The table below lists the transverse speed of sound, elastic constant C12, volume per atom and elastic constant C13 of 7 crystals of space group I-4m2, as they were calculated with MACE-MPA-0 in MACE 0.3.16.

| crystal | transverse speed of sound (km/s) | C12 (GPa) | volume per atom (Å³) | C13 (GPa) |
|---|---|---|---|---|
| Zn4CdS5 | 2.55 | 28.9 | 21.302 | 56.42 |
| TaNbB2O8 | 4.60 | 25.4 | 9.133 | 178.03 |
| TaNbAl2O8 | 3.37 | 115.3 | 11.007 | 138.16 |
| Na2LaNdO4 | 2.89 | 87.9 | 16.214 | 61.13 |
| FeCoPt2 | 2.39 | 206.6 | 13.828 | 172.50 |
| GaIn2Sb3 | 1.91 | 18.0 | 33.915 | 36.15 |
| ZrCoNiSi2 | 3.82 | 86.0 | 13.636 | 140.67 |

As a tendency, the elastic constant C13 decreased across the table as the volume per atom increased. One exception was FeCoPt2: its volume per atom was larger than that of TaNbAl2O8 (13.828 Å³ against 11.007 Å³), yet its elastic constant C13, 172.50 GPa, was higher than the 138.16 GPa of TaNbAl2O8. The volume per atom ranged from 9.133 Å³ for TaNbB2O8 to 33.915 Å³ for GaIn2Sb3. The 3 crystals that contain oxygen had a mean volume per atom of 12.118 Å³, the others one of 20.670 Å³.